We calculated the minimum direct gap, lattice parameter c, Debye temperature and shear modulus of 13 crystals of space group R-3c that contain oxygen with PBE, using the unnamed code, and collected the results in the table.

| crystal | minimum direct gap (eV) | c (Å) | elastic Debye temperature (K) | shear modulus (GPa) |
|---|---|---|---|---|
| CoCO3 | 0.645 | 15.0593 | 547.73 | 50.4 |
| AlBO3 | 5.958 | 13.9213 | 1016.37 | 134.5 |
| Sr3LiSbO6 | 3.501 | 11.3178 | 411.36 | 46.5 |
| InBO3 | 3.028 | 15.7515 | 536.13 | 67.6 |
| Al2O3 | 5.850 | 13.1239 | 983.07 | 145.7 |
| In2O3 | 1.043 | 14.7581 | 411.54 | 59.3 |
| MnCO3 | 2.458 | 15.7973 | 511.18 | 41.0 |
| GaBO3 | 3.804 | 14.4271 | 724.99 | 98.5 |
| Sc2O3 | 4.265 | 14.3270 | 671.22 | 81.8 |
| Y2O3 | 4.623 | 15.1932 | 477.97 | 63.1 |
| Sr3LiTaO6 | 3.888 | 11.2648 | 392.24 | 47.4 |
| ScGaO3 | 3.134 | 14.6938 | 564.93 | 68.4 |
| ScBO3 | 4.168 | 15.4663 | 739.58 | 78.7 |

Crystals with a larger minimum direct gap mostly have a higher shear modulus as well. One pair that goes against it is Y2O3 (minimum direct gap 4.623 eV, shear modulus 63.1 GPa) and GaBO3 (minimum direct gap 3.804 eV, shear modulus 98.5 GPa). Y2O3 has the larger minimum direct gap, yet its shear modulus is lower.